### Computed outward shift of the neighbours and defect formation energy for zinc vacancies

The following table gives outward shift of the neighbours and defect formation energy for 13 zinc vacancies. The values were obtained from PBEsol calculations performed with VASP 6.6.1.

```
crystal    crystal structure                                                                  defect  mean outward shift of neighbours (Å)  defect formation energy (eV)
MgZn2O3                 P31m                              Zn vacancy (site 2 of 2), cell of 35 atoms                                   0.2                           6.1
MgZnO2                  P3m1                              Zn vacancy (site 1 of 2), cell of 31 atoms                                   0.2                           5.6
Mg2ZnCdO4               R-3m                                            Zn vacancy, cell of 31 atoms                                   0.1                           5.3
Zn3BeO4                I-42m                              Zn vacancy (site 1 of 2), cell of 31 atoms                                   0.2                           5.0
Na2Zn2O3              P2_1/c                                            Zn vacancy, cell of 27 atoms                                   0.3                           4.8
ZnSiO3                   R32                                            Zn vacancy, cell of 39 atoms                                   0.0                           4.5
MgZnCd2S4               P3m1  Zn vacancy, +0.5% biaxial strain in the (0001) plane, cell of 31 atoms                                   0.1                           4.0
Zn3Cd2S5                 R3m                              Zn vacancy (site 3 of 3), cell of 29 atoms                                   0.0                           4.0
Zn3CdHgS5                R3m                              Zn vacancy (site 2 of 3), cell of 29 atoms                                   0.0                           3.8
MgZnSe2                 P3m1  Zn vacancy, −0.8% biaxial strain in the (0001) plane, cell of 35 atoms                                  -0.1                           3.6
Zn2TeSe                  R3m                    Zn vacancy (next to 3 Se and 1 Te), cell of 27 atoms                                  -0.1                           2.4
ScTaZnRe               F-43m                                            Zn vacancy, cell of 31 atoms                                  -0.1                           1.6
MgZn                P6_3/mmc                                            Zn vacancy, cell of 35 atoms                                  -0.1                           0.4
```

Crystals with a larger outward shift of the neighbours tend to have a higher defect formation energy as well. The Zn vacancy in Na2Zn2O3 and the Zn vacancy in MgZn2O3 run against this tendency. The outward shift of the neighbours of the Zn vacancy in Na2Zn2O3 is larger (0.3 Å against 0.2 Å), yet its defect formation energy is lower (4.8 eV against 6.1 eV). The 6 crystals that contain oxygen have a mean defect formation energy of 5.2 eV, compared with 2.8 eV for the rest. The defect formation energy ranges from 0.4 eV for the Zn vacancy in MgZn to 6.1 eV for the Zn vacancy in MgZn2O3.